### Gap between filled and empty levels and maximum atomic spin moment of iron-doped crystals: calculated values

The following table covers 11 iron-doped crystals. The gap between filled and empty levels and maximum atomic spin moment given there were calculated in VASP with HSE06. Before these calculations, the structures were relaxed with r2SCAN.

| crystal | crystal structure | defect | gap between filled and empty levels (eV) | max. spin moment of an atom (μB) |
|---|---|---|---|---|
| WO3 | P4/ncc | Fe-doped, cell of 32 atoms | 0.0 | 2.079 |
| PdS | P4_2/m | Fe-doped, cell of 32 atoms | 0.7 | 2.106 |
| NaBeAs | P6_3/mmc | Fe-doped, cell of 24 atoms | 1.3 | 3.392 |
| ScNbSi2O8 | I-4m2 | Fe-doped, cell of 36 atoms | 0.0 | 3.434 |
| Mg3BN3 | P6_3/mmc | Fe-doped, cell of 42 atoms | 1.0 | 3.512 |
| MgAl2O4 | Cmcm | Fe-doped, cell of 42 atoms | 3.9 | 3.670 |
| Al3As2P | P3m1 | Fe-doped, cell of 24 atoms | 1.1 | 3.756 |
| GaCuSe2 | I-42d | Fe-doped, cell of 32 atoms | 1.0 | 3.798 |
| Cu2ZnSnS4 | I-42m | Fe-doped, cell of 32 atoms | 0.0 | 3.817 |
| Al3InN4 | P-43m | Fe-doped, cell of 32 atoms | 3.5 | 3.995 |
| InN | wurtzite | Fe-doped, cell of 36 atoms | 0.7 | 4.031 |

Taking separately the 3 crystals that contain aluminium, I find a mean gap between filled and empty levels of 2.8 eV, compared with 0.6 eV for the other crystals. In this table, the gap between filled and empty levels and the maximum atomic spin moment do not appear to be related in any clear way.